The following table brings together 17 films that contain oxygen, with ionisation energy and minimum direct gap for each, as calculated with WC in the program Quantum ESPRESSO. The crystal structures used here had previously been brought to equilibrium with PBEsol.

```
crystal            crystal structure                    film  ionisation energy (eV)  minimum direct gap (eV)
HfTiO4(100)                     C2/m                  12.1 Å                   7.400                      3.2
La2Zn2SbAsO2(100)                  –  8 Å, As at the surface                   2.891                      0.7
In2O3(0001)                     R-3c                   9.7 Å                   6.577                      1.4
Pb3C3S2O7(010)                     –   8 Å, S at the surface                   5.617                      2.2
LaZnSbO(100)                       –  8 Å, Sb at the surface                   2.980                      0.5
PbCO3(010)                         –   8 Å, O at the surface                   6.818                      3.6
SiO2(0001)                    P3_221                   5.5 Å                   8.271                      3.5
La2Zn2BiSbO2(100)                  –  8 Å, Bi at the surface                   2.813                      0.2
Sc2GaInO6(10-10)               P-3m1                  11.7 Å                   5.396                      2.1
ZnO(10-10)                  wurtzite                  11.2 Å                   5.843                      0.9
Sc2TiSiO7(010)                    Cm                  13.0 Å                   6.269                      3.8
YCuSO(11-20)                     R3m                   7.6 Å                   4.093                      1.8
La2Si3N4O3(100)              P-42_1m                  11.7 Å                   4.062                      2.0
MgZnO2(11-20)                   P3m1                   9.8 Å                   5.755                      2.1
SiGeN2O(010)                      Cm                   8.9 Å                   6.569                      2.0
HfO2(001)                     rutile                   8.0 Å                   5.191                      3.3
ZrTiO4(100)                     C2/m                  12.1 Å                   7.362                      3.2
```

- In most cases, the crystals with the larger minimum direct gap are also the ones with the higher ionisation energy.
- The comparison between HfO2(001) and In2O3(0001) breaks the pattern. The minimum direct gap is 3.3 eV for HfO2(001) and 1.4 eV for In2O3(0001), but the ionisation energy of HfO2(001), 5.191 eV, is lower than the 6.577 eV found for In2O3(0001).
- Likewise, the minimum direct gap of Sc2TiSiO7(010) is larger than that of HfTiO4(100), 3.8 eV against 3.2 eV, and still its ionisation energy is lower, with 6.269 eV for Sc2TiSiO7(010) compared with 7.400 eV for HfTiO4(100).